**Effective electron mass, minimum direct gap and effective hole mass of crystals of space group I-42m**

Calculated effective electron mass, minimum direct gap and effective hole mass of 6 crystals of space group I-42m. Method LAK, program VASP. Crystal structures relaxed with r2SCAN before these calculations.

| crystal | electron mass (mₑ) | minimum direct gap (eV) | hole mass (mₑ) |
|---|---|---|---|
| In4GeP2Te | 0.064 | 0.7 | 0.14 |
| SrAl2SnO6 | 0.394 | 1.7 | 1.30 |
| ZrAl2PbO6 | 0.992 | 3.2 | 0.80 |
| SrZrAl2O6 | 1.244 | 3.3 | 1.03 |
| SrTiAl2O6 | 1.442 | 2.0 | 1.08 |
| KLaZr2O6 | 3.764 | 4.4 | 1.39 |

Of all entries, KLaZr2O6 has the largest effective hole mass and In4GeP2Te the smallest effective hole mass, with 1.39 mₑ and 0.14 mₑ. Crystals with a larger effective hole mass mostly have a larger effective electron mass. An exception is SrAl2SnO6: its effective hole mass is larger than that of SrZrAl2O6 (1.30 mₑ against 1.03 mₑ), yet its effective electron mass is smaller (0.394 mₑ against 1.244 mₑ).